This brief covers 7 crystals of space group P6/mmm. Their densities of states near the Fermi level were calculated with PBE, run in Elk. The geometries used were relaxed with PBEsol in advance. The mean atomic mass column follows directly from each formula and was not calculated.

```
crystal  mean atomic mass (u)  DOS within 0.2 eV of the Fermi level (states/eV per atom)
HfB2                    66.70                                                      0.099
AlB2                    16.20                                                      0.124
LiC6                    11.29                                                      0.161
CsAu2                  175.62                                                      0.211
BaAu2                  177.09                                                      0.316
BaGa2                   92.26                                                      0.673
Ta                     180.95                                                      1.037
```

Ta has the highest density of states near the Fermi level (1.037 states/eV per atom), while HfB2 has the lowest density of states near the Fermi level (0.099 states/eV per atom). As a tendency, a higher mean atomic mass goes with a higher density of states near the Fermi level. HfB2 and LiC6 run against this: HfB2 has the higher mean atomic mass (66.70 u against 11.29 u), yet its density of states near the Fermi level is lower, 0.099 states/eV per atom against 0.161 states/eV per atom.